I calculated the surface energy and electron affinity of 7 films with (010) faces that contain selenium with PBEsol, using GPAW, and put the results in the table below.

| crystal | crystal structure | film | surface energy (J/m²) | electron affinity (eV) |
|---|---|---|---|---|
| Ga2SeS2(010) | Cc | 9.8 Å | 0.43 | 4.515 |
| InCuSeS(010) | Cc | 8.0 Å | 0.44 | 4.387 |
| ZnCd3Se4(010) | Cm | 10.5 Å | 0.30 | 4.295 |
| Ga2Se3(010) | Cc | 11.7 Å | 0.41 | 4.127 |
| Sb4Te3Se3(010) | C2/m | 8.3 Å | 0.35 | 4.095 |
| Pb2TeSe(010) | Pmc2_1 | 15.0 Å | 0.25 | 3.500 |
| CsInSe3(010) | P2_1/c | 11.8 Å | 0.15 | 3.123 |

The surface energy ranges from 0.15 J/m² for CsInSe3(010) up to 0.44 J/m² for InCuSeS(010). I see a tendency for a larger electron affinity to come with a higher surface energy, with a few entries that don't follow it. It doesn't hold for every pair. For Ga2SeS2(010) I get an electron affinity of 4.515 eV and a surface energy of 0.43 J/m², for InCuSeS(010) an electron affinity of 4.387 eV and a surface energy of 0.44 J/m², so Ga2SeS2(010) has the larger electron affinity but its surface energy is lower.